# Fermi velocity and minimum optical phonon frequency of crystals that contain zirconium

For 10 crystals that contain zirconium I have put together the Fermi velocity and minimum optical phonon frequency below. None of these numbers are measured. They come from PBEsol calculations run in the unnamed code.

| crystal | structure | mean Fermi velocity (×10⁵ m/s) | min. optical phonon at Γ (cm⁻¹) |
|---|---|---|---|
| ZrHf | WC type | 3.042 | 80 |
| ZrAlSiC | P4/mmm | 5.644 | −274 |
| ZrHfCu | I4mm | 4.077 | 134 |
| ZrCrN2 | P4/mmm | 5.803 | 159 |
| Zr2CN | P4/mmm | 8.020 | 216 |
| ZrAlCN | P4/mmm | 5.204 | 99 |
| Zr2TiAl | P4/mmm | 3.357 | 124 |
| ZrCuN2 | P3m1 | 2.481 | 97 |
| ZrSe2 | fluorite | 3.519 | 128 |
| ZrSiN2 | P4/mmm | 7.389 | −364 |

If you sort the crystals by Fermi velocity, the minimum optical phonon frequency jumps around without any clear trend. If you separate out the 3 crystals that contain carbon, their mean Fermi velocity is 6.289 ×10⁵ m/s, compared with 4.238 ×10⁵ m/s for the rest.

In the phonon table, a negative frequency is how an imaginary frequency is listed. An imaginary frequency means that the structure is not stable in this form.